**Computed mean nearest-neighbour distance, formation energy and Debye temperature across crystals that contain molybdenum**

All 11 crystals that contain molybdenum in the table were run with PET-OMAD-S in UPET, and the columns give mean nearest-neighbour distance, formation energy and Debye temperature.

| crystal | structure | mean nearest-neighbour distance (Å) | formation energy (eV/atom) | elastic Debye temperature (K) |
|---|---|---|---|---|
| Ta2Mo | CdI2 type | 2.75 | -0.1029 | 263 |
| NbW2Mo | Imm2 | 2.73 | -0.0428 | 335 |
| NbMo3 | P4/mmm | 2.73 | -0.0718 | 380 |
| NbRuMo2 | F-43m | 2.71 | -0.0436 | 388 |
| Rh5Mo | P-62m | 2.66 | -0.1574 | 458 |
| IrMoGe2 | P2_1 | 2.49 | -0.2247 | 334 |
| RuMo3Ge4 | R3 | 2.48 | -0.2240 | 433 |
| RuMoGe2 | P2_1 | 2.47 | -0.2488 | 424 |
| Ta3Mo3CN5 | P2 | 2.18 | -0.8911 | 594 |
| VMo2B6 | R-3m | 1.93 | -0.4804 | 849 |
| Mo2Si5C7 | R3m | 1.91 | 0.0004 | 714 |

Mostly, the crystals with a larger mean nearest-neighbour distance show a lower Debye temperature. An exception shows up with NbMo3, whose mean nearest-neighbour distance of 2.73 Å is larger than that of IrMoGe2 (2.49 Å). Its Debye temperature, 380 K, is nonetheless higher than the 334 K of IrMoGe2. The highest Debye temperature in the table belongs to VMo2B6 at 849 K, and the lowest to Ta2Mo at 263 K.